Results for films with (001) faces: work function and density of states near the Fermi level

For 20 films with (001) faces, the work function and density of states near the Fermi level were calculated with r2SCAN using VASP, and the results are collected in the table below. The geometries come from an earlier relaxation with LDA.

```
crystal          crystal structure                     film  work function (eV)  DOS within 0.2 eV of the Fermi level (states/eV per atom)
TiSi2(001)                    Cmcm                    3.5 Å                4.35                                                      0.622
MoO2(001)                 P4_2/mnm                    5.4 Å                3.96                                                      0.228
Ti2Ag(001)                  I4/mmm                    5.9 Å                4.08                                                      1.996
NiCu(001)                        –   8 Å, Cu at the surface                4.67                                                      1.157
MgAg2(001)                    Immm                   13.3 Å                4.17                                                      0.277
Co3Ni2Si10(001)               C2/m                    8.0 Å                5.17                                                      0.466
RhRu2(001)                    C2/c                    8.5 Å                5.08                                                      1.120
Ti3O5(001)                    Cmcm                   14.6 Å                2.97                                                      0.453
Nb2W3Mo2(001)                 C2/m                   14.0 Å                4.04                                                      0.671
RhSn(001)                    P2_13                   10.2 Å                4.42                                                      0.492
BaSrIrO4(001)                    –  13 Å, Sr at the surface                2.91                                                      0.519
Ag(001)                        fcc                    4.0 Å                4.41                                                      0.302
Co4Cu(001)                    Immm                   18.2 Å                4.22                                                      0.761
LaSi(001)                     Pnma                   11.9 Å                3.22                                                      0.795
TiN(001)                 rock salt                    4.2 Å                2.59                                                      0.525
SeS(001)                    P4/mmm                   11.0 Å                5.36                                                      0.414
ZrHf2C3(001)                  Immm                    9.8 Å                3.44                                                      0.298
MnSe(001)                rock salt                   12.8 Å                3.91                                                      0.390
VNi2(001)                     Immm                    7.4 Å                4.99                                                      1.330
Ba2IrO4(001)                     –  13 Å, Ba at the surface                2.10                                                      0.470
```

At the top of the range for density of states near the Fermi level is Ti2Ag(001), with 1.996 states/eV per atom. At the bottom is MoO2(001), with 0.228 states/eV per atom. In this table there is no clear relation between the density of states near the Fermi level and the work function. Co3Ni2Si10(001) and Ba2IrO4(001) have nearly the same density of states near the Fermi level (0.466 states/eV per atom and 0.470 states/eV per atom), but clearly different values of work function: 5.17 eV and 2.10 eV.